Computed maximum shift of a host atom, outward shift of the neighbours and defect formation energy for a set of point defects in crystals that contain oxygen

The table lists the maximum shift of a host atom, outward shift of the neighbours and defect formation energy of 7 point defects in crystals that contain oxygen, calculated with PET-OMat-S in UPET.

```
crystal,crystal structure,defect,max. shift of a host atom (Å),mean outward shift of neighbours (Å),defect formation energy (eV)
KTaO3,cubic perovskite,"K vacancy, cell of 34 atoms",0.028,0.024,3.47
Si2N2O,Cmc2_1,"N vacancy, cell of 29 atoms",0.230,-0.075,5.15
ZrHfO4,P2_1,"Zr-on-Hf antisite, cell of 24 atoms",0.017,0.014,0.32
NaLiNb2O6,R3,"Li-on-Nb antisite (site 2 of 2), cell of 40 atoms",0.666,0.298,10.95
MgPtO2,R-3m,"Pt-on-Mg antisite, cell of 28 atoms",0.066,-0.043,2.78
Na2Ti2Sb2O,I4/mmm,"Na-on-Ti antisite, cell of 35 atoms",0.153,0.143,1.12
TaAgO3,R-3c,"Ag vacancy, cell of 39 atoms",0.054,0.054,-0.20
```

The tendency is clear but not strict: a larger maximum shift of a host atom usually means a higher defect formation energy. Compare the Na-on-Ti antisite in Na2Ti2Sb2O with the K vacancy in KTaO3: maximum shift of a host atom 0.153 Å against 0.028 Å, defect formation energy 1.12 eV against 3.47 eV. The maximum shift of a host atom of the Na-on-Ti antisite in Na2Ti2Sb2O is larger, yet its defect formation energy is lower. Of all entries, the Li-on-Nb antisite in NaLiNb2O6 has the highest defect formation energy, at 10.95 eV, and the Ag vacancy in TaAgO3 the lowest, at -0.20 eV. Convention: defects are neutral, and the reference for added or removed atoms is the pure elements.